Results for crystals of two elements: density, mean nearest-neighbour distance and minimum direct gap

For 10 crystals of two elements, the density, mean nearest-neighbour distance and minimum direct gap were calculated with vdW-DF-C09 using SIESTA 5.4.2. The results are tabulated below. Unlike the other columns, the mean atomic mass followed directly from the formula.

| crystal | structure | density (g/cm³) | mean atomic mass (u) | mean nearest-neighbour distance (Å) | minimum direct gap (eV) |
|---|---|---|---|---|---|
| NaCl | rock salt | 2.2 | 29 | 2.8053 | 5.2 |
| Li3Sb | Fm-3m | 3.4 | 36 | 2.8360 | 2.3 |
| In2O3 | P3_121 | 7.4 | 56 | 2.1599 | 0.3 |
| InP | zinc blende | 4.7 | 73 | 2.5645 | 0.5 |
| Ga2O3 | P3_121 | 4.8 | 37 | 1.8281 | 1.4 |
| PtO2 | CdI2 type | 11.3 | 76 | 2.0406 | 1.9 |
| Al2O3 | P3_121 | 2.9 | 20 | 1.7484 | 3.3 |
| MgSe | NiAs type | 4.1 | 52 | 2.7471 | 2.4 |
| Al2Se3 | P-3m1 | 4.4 | 58 | 2.5268 | 1.2 |
| GaP | zinc blende | 4.0 | 50 | 2.3788 | 1.7 |

The table showed a tendency for the density to be lower in crystals whose minimum direct gap was larger. PtO2 and InP were one exception. Although PtO2 had the larger minimum direct gap (1.9 eV, against 0.5 eV for InP), its density of 11.3 g/cm³ was higher than the 4.7 g/cm³ of InP.